This table brings together the electron affinity, band gap and ionisation energy of 16 films that contain indium. The numbers come from calculations with HSE06 in VASP. Before these calculations, all structures had been relaxed with r2SCAN.

```
crystal             crystal structure    film  electron affinity (eV)  band gap (eV)  ionisation energy (eV)
YScInN3(110)                     I4mm   7.0 Å                    2.47            1.8                     4.2
Sc5InN6(100)                     C2/m   6.8 Å                    2.36            1.9                     4.3
InSb(110)                 zinc blende  11.5 Å                    3.71            1.2                     4.9
In3SbAs2(100)                   I-4m2   8.8 Å                    3.80            1.3                     5.1
In2CuAsSe2(100)                 I-4m2   8.4 Å                    4.38            0.8                     5.2
Al4InSb4P(100)                    I-4  14.4 Å                    4.35            0.9                     5.3
In3SbAsP(010)                      Cm   6.5 Å                    4.23            1.0                     5.3
In2AsP(11-20)                     R3m   8.4 Å                    3.71            1.7                     5.4
Ga3In2As5(010)                     Cm   4.1 Å                    3.33            2.3                     5.6
Na3In2CoO6(010)                  C2/m   9.4 Å                    2.79            2.8                     5.6
GaInAs2(11-20)                   P3m1   6.2 Å                    4.14            1.5                     5.6
InN(10-10)                   wurtzite   9.2 Å                    4.66            1.0                     5.7
Al3GaIn2As3P3(010)                 Cm   6.1 Å                    4.48            1.2                     5.7
In4CdP4Se(11-20)                  R3m   8.4 Å                    3.81            1.9                     5.7
ZnIn4P4S(11-20)                   R3m   4.1 Å                    3.40            2.5                     5.9
AlIn2P2N(11-20)                  P3m1   3.8 Å                    3.38            2.8                     6.2
```

The band gap and the electron affinity pull in opposite directions. A larger band gap usually means a smaller electron affinity. An exception to this trend shows up with ZnIn4P4S(11-20) and YScInN3(110). Although ZnIn4P4S(11-20) has the larger band gap of the two (2.5 eV against 1.8 eV), its electron affinity is larger, at 3.40 eV against 2.47 eV. AlIn2P2N(11-20) and Sc5InN6(100) break the pattern as well: AlIn2P2N(11-20) has the larger band gap (2.8 eV against 1.9 eV), yet its electron affinity is larger than that of Sc5InN6(100) (3.38 eV against 2.36 eV). Of all the crystals, 4 contain antimony. Their mean band gap is 1.1 eV, against 1.8 eV for the remaining ones.